Formation energy, maximum zone-centre phonon frequency without LO shift and minimum optical phonon frequency computed for crystals of space group P3m1

Below are the formation energy, maximum zone-centre phonon frequency without LO shift and minimum optical phonon frequency of 18 crystals of space group P3m1. The calculations used PBEsol as implemented in GPAW 26.7.0. The mean atomic mass was obtained from the formula and is not an output of the runs.

\begin{tabular}{lrrrr}
\hline
crystal & formation energy (eV/atom) & mean atomic mass (u) & max. phonon at Γ, no LO shift (cm⁻¹) & min. optical phonon at Γ (cm⁻¹) \\
\hline
Hg2TeSe & -0.1814 & 151.9 & 161.24 & 18 \\
HgCdSe2 & -0.3927 & 117.7 & 181.58 & 26 \\
MgCd2AsP & -0.2243 & 71.0 & 216.66 & 73 \\
CaZnHgTe3 & -0.5711 & 114.8 & 218.99 & 13 \\
CdPb2SeS2 & -0.5272 & 111.7 & 233.61 & 49 \\
CoCuAuSn & 0.1697 & 109.5 & 267.56 & 104 \\
Cd2Hg2SeS3 & -0.4241 & 100.1 & 281.67 & 22 \\
Cd6TeSe3S2 & -0.5378 & 91.9 & 285.45 & 20 \\
Zn3HgSe2S2 & -0.5772 & 77.3 & 325.39 & 29 \\
Al2InAsP2 & -0.4045 & 50.9 & 434.78 & 58 \\
LaLuO3 & -3.4521 & 72.4 & 519.24 & 99 \\
ZnCdO2 & -1.1895 & 52.4 & 534.49 & 63 \\
MgZn2CdO4 & -1.6201 & 41.4 & 596.52 & 46 \\
AlBBiAs & 0.2932 & 80.4 & 707.76 & 51 \\
SiPbC2 & 0.8425 & 64.8 & 835.10 & 52 \\
InBPN & -0.1966 & 42.7 & 929.61 & 128 \\
B2PN & -0.3194 & 16.7 & 977.72 & 265 \\
SrGaSiH & -0.4491 & 46.6 & 1108.25 & 131 \\
\hline
\end{tabular}

The minimum optical phonon frequency and the mean atomic mass tend to move in opposite directions: a higher minimum optical phonon frequency usually comes with a lower mean atomic mass. CoCuAuSn and MgZn2CdO4 run counter to this tendency. The minimum optical phonon frequency of CoCuAuSn (104 cm⁻¹) exceeds that of MgZn2CdO4 (46 cm⁻¹), whereas the mean atomic mass of CoCuAuSn (109.5 u) is higher than that of MgZn2CdO4 (41.4 u). Of all entries, B2PN has the highest minimum optical phonon frequency (265 cm⁻¹) and CaZnHgTe3 the lowest minimum optical phonon frequency (13 cm⁻¹).